## Net spin moment per atom and volume per atom across crystals of space group C2/m

This page collects 13 crystals of space group C2/m together with their net spin moment per atom and volume per atom, which we calculated with PBE using Quantum ESPRESSO.

| crystal | net moment per atom (μB) | volume per atom (Å³) |
|---|---|---|
| Mn3CrO8 | 0.088 | 9.41 |
| NaLiNi2O4 | 0.249 | 9.56 |
| HfV2IrO8 | 0.082 | 10.87 |
| NiCu | 0.120 | 11.31 |
| MnCo | 1.914 | 11.43 |
| FeCo | 2.200 | 11.45 |
| Fe3P2O10 | 0.793 | 11.64 |
| Co6Pd | 1.528 | 11.66 |
| MnFeS2O8 | 0.750 | 12.30 |
| NiPd | 0.536 | 13.26 |
| FeH4Cl2O2 | 0.444 | 13.33 |
| Cu2SeO5 | 0.028 | 13.38 |
| Co3Se4 | 0.033 | 16.14 |

In this table the net spin moment per atom and the volume per atom show no clear relation to each other. Co3Se4 shows the largest volume per atom in this set, 16.14 Å³, and Mn3CrO8 the smallest, 9.41 Å³.